Below are the longitudinal speed of sound, formation energy and bulk modulus for 12 crystals of space group Pmc2_1. All values come from PET-OMat-S calculations that I ran in UPET.

```json
[
  {"crystal": "PdIrGe2", "longitudinal speed of sound (km/s)": 4.50, "formation energy (eV/atom)": -0.40, "bulk modulus (GPa)": 147.1},
  {"crystal": "HfPdSi2", "longitudinal speed of sound (km/s)": 4.55, "formation energy (eV/atom)": -0.48, "bulk modulus (GPa)": 127.2},
  {"crystal": "NiIrGe2", "longitudinal speed of sound (km/s)": 4.57, "formation energy (eV/atom)": -0.30, "bulk modulus (GPa)": 149.8},
  {"crystal": "Fe2TeC", "longitudinal speed of sound (km/s)": 4.64, "formation energy (eV/atom)": 0.44, "bulk modulus (GPa)": 102.4},
  {"crystal": "Co4GeSn", "longitudinal speed of sound (km/s)": 5.17, "formation energy (eV/atom)": 0.00, "bulk modulus (GPa)": 163.7},
  {"crystal": "PdIrSi2", "longitudinal speed of sound (km/s)": 5.33, "formation energy (eV/atom)": -0.63, "bulk modulus (GPa)": 177.2},
  {"crystal": "ZrPdSi2", "longitudinal speed of sound (km/s)": 5.49, "formation energy (eV/atom)": -0.56, "bulk modulus (GPa)": 130.4},
  {"crystal": "NiIrSi2", "longitudinal speed of sound (km/s)": 5.56, "formation energy (eV/atom)": -0.58, "bulk modulus (GPa)": 185.6},
  {"crystal": "ZrHfSi2", "longitudinal speed of sound (km/s)": 5.81, "formation energy (eV/atom)": -0.88, "bulk modulus (GPa)": 143.5},
  {"crystal": "ZrTaSi2", "longitudinal speed of sound (km/s)": 6.01, "formation energy (eV/atom)": -0.68, "bulk modulus (GPa)": 166.8},
  {"crystal": "Ta2NbN3", "longitudinal speed of sound (km/s)": 6.71, "formation energy (eV/atom)": -1.14, "bulk modulus (GPa)": 299.8},
  {"crystal": "ZrNbSi2", "longitudinal speed of sound (km/s)": 6.87, "formation energy (eV/atom)": -0.75, "bulk modulus (GPa)": 159.3}
]
```

Crystals with a higher formation energy tend to have a lower longitudinal speed of sound, though not in every case. I find that Fe2TeC and PdIrGe2 break the tendency. Fe2TeC has the higher formation energy (0.44 eV/atom to −0.40 eV/atom), while its longitudinal speed of sound, 4.64 km/s, is higher than that of PdIrGe2, 4.50 km/s.

The same happens with Co4GeSn and HfPdSi2. Although Co4GeSn has the higher formation energy (0.00 eV/atom versus −0.48 eV/atom), its longitudinal speed of sound is higher: 5.17 km/s against 4.55 km/s for HfPdSi2. Fe2TeC has the highest formation energy in the table, at 0.44 eV/atom, and Ta2NbN3 the lowest formation energy, at −1.14 eV/atom. Averaged over the 7 crystals that contain silicon, the formation energy is −0.65 eV/atom, against −0.28 eV/atom for the rest.